The volume per atom, minimum direct gap and shortest interatomic distance of selected crystals of space group Fm-3m, as calculated

For 13 crystals of space group Fm-3m, we report the volume per atom, minimum direct gap and shortest interatomic distance as obtained from calculations with PBEsol, run in the unnamed plane-wave code.

| crystal | volume per atom (Å³) | minimum direct gap (eV) | shortest distance (Å) |
|---|---|---|---|
| Cs2NaBiF6 | 19.2 | 5.16 | 2.260 |
| Mg2Si | 21.1 | 1.87 | 2.739 |
| Cs2NaScCl6 | 28.3 | 3.97 | 2.471 |
| Be2C | 6.7 | 4.12 | 1.867 |
| Sr2NiMoO6 | 11.9 | 0.94 | 1.909 |
| Rb3P | 34.6 | 0.90 | 3.556 |
| K3MoF6 | 18.1 | 1.44 | 2.036 |
| Cs2AgBiBr6 | 35.0 | 2.23 | 2.752 |
| Ca2FeH6 | 9.2 | 1.37 | 1.588 |
| Li3Bi | 18.4 | 1.09 | 2.881 |
| K2NaInF6 | 15.8 | 5.43 | 2.071 |
| Cs2MnCl6 | 28.8 | 1.48 | 2.263 |
| Rb2TlRhF6 | 18.6 | 1.94 | 1.981 |

The shortest interatomic distances do not follow the minimum direct gaps in any clear way across this set. Of all entries, K2NaInF6 has the largest minimum direct gap, at 5.43 eV, while Rb3P has the smallest minimum direct gap, at 0.90 eV. The 3 crystals that contain sodium have a mean minimum direct gap of 4.85 eV, compared with 1.74 eV for the rest.